For 17 crystals that contain boron, the density and volume per atom were calculated with PBE. The program used was VASP 6.6.1. The table below shows the results. Only the mean atomic mass does not come from the calculations. It is computed from the formula.

\begin{tabular}{lrrrr}
\hline
crystal & structure & density (g/cm³) & mean atomic mass (u) & volume per atom (Å³) \\
\hline
B3O & I4/mmm & 2.78 & 12.1 & 7.2 \\
B3C2 & R-3m & 2.22 & 11.3 & 8.4 \\
TiB4 & P4/mmm & 3.55 & 18.2 & 8.5 \\
PtB5 & P-62m & 7.84 & 41.5 & 8.8 \\
B5P3 & I4/mmm & 3.41 & 18.4 & 8.9 \\
Al3BN2 & P-3m1 & 3.54 & 20.0 & 9.3 \\
Ti2B3 & P4mm & 4.12 & 25.6 & 10.3 \\
Li3AgB5 & P6/mmm & 3.21 & 20.3 & 10.5 \\
ZrNb2B4 & Immm & 6.93 & 45.8 & 11.0 \\
Al3BN2 & I-4m2 & 2.80 & 20.0 & 11.8 \\
Ti3B4 & P6/mmm & 3.57 & 26.7 & 12.4 \\
BaErB4 & P6/mmm & 7.07 & 58.0 & 13.6 \\
Al3BN2 & C2/m & 2.42 & 20.0 & 13.7 \\
AlB2P3 & R-3m & 2.69 & 23.6 & 14.6 \\
HfIrB3 & P-6m2 & 8.40 & 80.6 & 15.9 \\
Zr2B & antifluorite & 6.16 & 64.4 & 17.4 \\
AlIn2B2As & P-6m2 & 3.23 & 58.9 & 30.3 \\
\hline
\end{tabular}

Of all crystals in the table, AlIn2B2As has the largest volume per atom and B3O the smallest. As a rule of thumb for this table, the higher the mean atomic mass, the larger the volume per atom. Not every pair of crystals follows it. The tendency does not hold for PtB5 and Al3BN2 (I-4m2). For PtB5, the mean atomic mass is 41.5 u and the volume per atom is 8.8 Å³. For Al3BN2 (I-4m2), they are 20.0 u and 11.8 Å³. So PtB5 has the higher mean atomic mass but the smaller volume per atom. The mean atomic mass of BaErB4 is 58.0 u and that of AlIn2B2As is 58.9 u, almost the same. Their volumes per atom, 13.6 Å³ and 30.3 Å³, differ clearly.